### Computed Fermi velocity, density of states near the Fermi level and shear modulus for elemental crystals

For 11 elemental crystals, I ran WC calculations in SIESTA and collected the Fermi velocity, density of states near the Fermi level and shear modulus in the table below.

| crystal | structure | mean Fermi velocity (×10⁵ m/s) | DOS within 0.2 eV of the Fermi level (states/eV per atom) | shear modulus (GPa) |
|---|---|---|---|---|
| Sr | bcc | 3.3 | 0.86 | 9.39 |
| Fe | hcp | 3.7 | 1.18 | 201.21 |
| Co | fcc | 3.8 | 1.13 | 109.88 |
| Fe | fcc | 3.9 | 1.58 | 185.26 |
| Fe | bcc | 4.1 | 0.92 | 93.24 |
| Ta | bcc | 6.2 | 1.30 | 69.24 |
| Mo | bcc | 7.9 | 0.63 | 126.70 |
| Na | bcc | 11.3 | 0.43 | 3.72 |
| Sn | Pm-3m | 13.7 | 0.56 | 14.19 |
| Ge | Pm-3m | 14.5 | 0.46 | 22.80 |
| As | Pm-3m | 16.2 | 0.42 | 41.41 |

The shear modulus ranges from 3.72 GPa for Na up to 201.21 GPa for Fe (hcp). There is a tendency for the density of states near the Fermi level to be higher where the shear modulus is higher. Mo and Ta go against this: the shear modulus of Mo is higher (126.70 GPa against 69.24 GPa), yet its density of states near the Fermi level is lower (0.63 states/eV per atom against 1.30 states/eV per atom). The same happens with As and Sr. Although As has the higher shear modulus, 41.41 GPa against 9.39 GPa, its density of states near the Fermi level of 0.42 states/eV per atom is lower than that of Sr, which is 0.86 states/eV per atom. For the 3 crystals that contain iron, the mean shear modulus comes to 159.90 GPa, compared with 49.67 GPa for all other entries.